Using RPBE calculations run in the unnamed code, the density and mean nearest-neighbour distance were determined for 15 crystals that contain silicon. The results are shown below. Of the quantities in the table, the mean atomic mass is the one that follows from the formula rather than from a calculation.

| crystal | structure | mean atomic mass (u) | density (g/cm³) | mean nearest-neighbour distance (Å) |
|---|---|---|---|---|
| Ir4SiGe | P-6m2 | 145 | 16.6 | 2.5444 |
| Ni2Pt2Si3Ge | Pm | 83 | 9.5 | 2.3917 |
| Co4SiGe | P-6m2 | 56 | 8.2 | 2.3444 |
| WSiO4 | Cmmm | 46 | 7.8 | 1.8405 |
| FeCo2Si | Heusler | 50 | 7.3 | 2.4567 |
| VCo2Si | Heusler | 49 | 7.0 | 2.4740 |
| Ti3Co3SiGe2 | P-6 | 55 | 6.6 | 2.4385 |
| RuSi2 | fluorite | 52 | 5.6 | 2.4699 |
| SnSiO4 | Cmmm | 35 | 5.6 | 1.8667 |
| NiRuSi4 | P4/mmm | 45 | 5.2 | 2.3886 |
| SiGeO4 | Cmmm | 27 | 5.0 | 1.8355 |
| Ni3RuSi8 | Pm-3m | 42 | 4.9 | 2.3836 |
| CoSi2 | fluorite | 38 | 4.9 | 2.3338 |
| NiSi2 | fluorite | 38 | 4.6 | 2.3718 |
| SiGe | zinc blende | 50 | 3.7 | 2.4428 |

Of the crystals listed, Ir4SiGe has the highest density (16.6 g/cm³), while the lowest density belongs to SiGe (3.7 g/cm³). In these crystals, a higher density generally goes along with a higher mean atomic mass.

The trend does not hold for every pair. For SnSiO4 the density is 5.6 g/cm³, higher than the 3.7 g/cm³ of SiGe, but the mean atomic mass of SnSiO4 is 35 u, which is lower than the 50 u found for SiGe. Why is SiGe less dense than SnSiO4, when its atoms are heavier? The explanation lies in the volumes: each atom of SiGe occupies 22.44 Å³, each atom of SnSiO4 only 10.42 Å³, and since density is mean atomic mass over volume per atom, this difference decides the outcome.